Calculated values of gap between filled and empty levels, maximum shift of a host atom and outward shift of the neighbours for point defects in crystals that contain mercury

This brief records the gap between filled and empty levels, maximum shift of a host atom and outward shift of the neighbours calculated for 11 point defects in crystals that contain mercury. All values came from PBEsol calculations run in VASP.

| crystal | crystal structure | defect | gap between filled and empty levels (eV) | max. shift of a host atom (Å) | mean outward shift of neighbours (Å) |
|---|---|---|---|---|---|
| HgCdTe2 | R3m | Cd-on-Hg antisite, cell of 28 atoms | 0.000 | 0.01 | −0.01 |
| Mg2HgTe2Se | I-4m2 | Mg-on-Hg antisite, +2.4% biaxial strain in the (001) plane, cell of 30 atoms | 0.976 | 0.03 | −0.03 |
| K2Hg2BiSb | P-6m2 | Bi-on-Sb antisite, cell of 24 atoms | 0.000 | 0.06 | 0.06 |
| Zn3HgSeS3 | P3m1 | S-on-Se antisite, cell of 32 atoms | 0.787 | 0.10 | −0.08 |
| Zn2CdHgS4 | P3m1 | Zn vacancy (site 2 of 2), cell of 31 atoms | 0.000 | 0.25 | −0.03 |
| MgHgTe2 | R3m | Te-on-Hg antisite, cell of 28 atoms | 0.686 | 0.29 | 0.17 |
| CdHgSeS | R3m | Se vacancy, cell of 27 atoms | 0.993 | 0.73 | −0.38 |
| Zn2CdHgSe4 | P3m1 | Se vacancy (next to 1 Cd and 3 Hg), cell of 31 atoms | 0.465 | 0.76 | −0.27 |
| Cd2HgTeS2 | P3m1 | Te-on-Hg antisite, cell of 24 atoms | 0.046 | 1.45 | 0.23 |
| Cd3HgSeS3 | P3m1 | S-on-Hg antisite, cell of 32 atoms | 0.548 | 1.65 | 0.14 |
| ZnHg4Te5 | R3m | Te vacancy (site 2 of 5), cell of 29 atoms | 0.069 | 1.92 | −0.11 |

The Te vacancy in ZnHg4Te5 had the largest maximum shift of a host atom, at 1.92 Å, and the Cd-on-Hg antisite in HgCdTe2 the smallest, at 0.01 Å. Sorting by the maximum shift of a host atom did not bring the gap between filled and empty levels into any clear order here.